## Density of states near the Fermi level and work function of films that contain titanium

Using VASP at the PBE level, the density of states near the Fermi level and work function were computed for 18 films that contain titanium, and the table below reports them. Before these calculations, the crystal structures had been relaxed with a different method, PBEsol.

| crystal | crystal structure | film | DOS within 0.2 eV of the Fermi level (states/eV per atom) | work function (eV) |
|---|---|---|---|---|
| TiRuO4(110) | I4_1md | 9.3 Å | 0.60 | 6.314 |
| Ti4Al6Ni5Ru5(110) | – | 10 Å, Ti at the surface | 0.66 | 4.704 |
| Ti3Si2Ge10(001) | – | 11 Å, Si at the surface | 0.41 | 4.649 |
| TiIrSi2(010) | P2_1/m | 6.0 Å | 0.70 | 4.625 |
| TiPdSi2(010) | P2_1/m | 5.3 Å | 0.64 | 4.469 |
| TiTa2C3(10-10) | P-3m1 | 8.1 Å | 0.38 | 4.321 |
| TiCoNiSi2(100) | I-4m2 | 3.6 Å | 0.81 | 4.308 |
| Ti3Sn(001) | Cmcm | 7.0 Å | 1.82 | 4.217 |
| TiSiGe(100) | C2/c | 8.5 Å | 0.50 | 4.193 |
| Ti3In(0001) | – | 7 Å, In at the surface | 2.23 | 4.182 |
| Ti2SiGe(010) | C2/m | 3.6 Å | 1.13 | 4.090 |
| TiC(110) | rock salt | 7.6 Å | 0.42 | 4.047 |
| TiMoC2(11-20) | P-6m2 | 7.1 Å | 0.55 | 3.978 |
| ZrTiSi2(010) | P2_1/m | 5.5 Å | 0.54 | 3.872 |
| TiRuGe(001) | – | 12 Å, Ti at the surface | 0.47 | 3.837 |
| HfTiN(100) | Pmn2_1 | 4.7 Å | 1.00 | 3.468 |
| Ti2CN(010) | Pmmn | 8.5 Å | 0.22 | 3.458 |
| TiN(001) | rock salt | 14.7 Å | 0.45 | 2.836 |

Within this set of crystals, the work function does not depend on the density of states near the Fermi level in any evident manner.